Crystals of space group Pnma: volume per atom and density

This table holds volume per atom and density for 14 crystals of space group Pnma, each obtained from PET-OMAD-S calculations run in UPET 0.3.1.

| crystal | volume per atom (Å³) | density (g/cm³) |
|---|---|---|
| Sc2PbSe4 | 23.8 | 6.1 |
| BiF3 | 13.3 | 8.3 |
| Sr2Si | 31.9 | 3.5 |
| HfMoSi | 16.2 | 10.3 |
| La2S3 | 24.7 | 5.0 |
| GeSe | 21.8 | 5.8 |
| TiSe | 16.8 | 6.3 |
| BiSeCl | 27.8 | 6.4 |
| PtGe | 16.1 | 13.8 |
| TiSi | 14.5 | 4.3 |
| HfSi | 16.7 | 10.3 |
| LiO | 8.1 | 2.4 |
| ZrSi | 17.3 | 5.7 |
| CsPbBr3 | 36.6 | 5.3 |

The volume per atom is largest for CsPbBr3 at 36.6 Å³ and smallest for LiO at 8.1 Å³. No clear relation between volume per atom and density appears in this table. To get density, divide the mean atomic mass by the volume per atom. If the mass is in u and the volume in Å³, a factor of 1.6605 gives g/cm³. TiSi 14.5 Å³, ZrSi 17.3 Å³, HfSi 16.7 Å³. The volume per atom does not change in one direction down the group.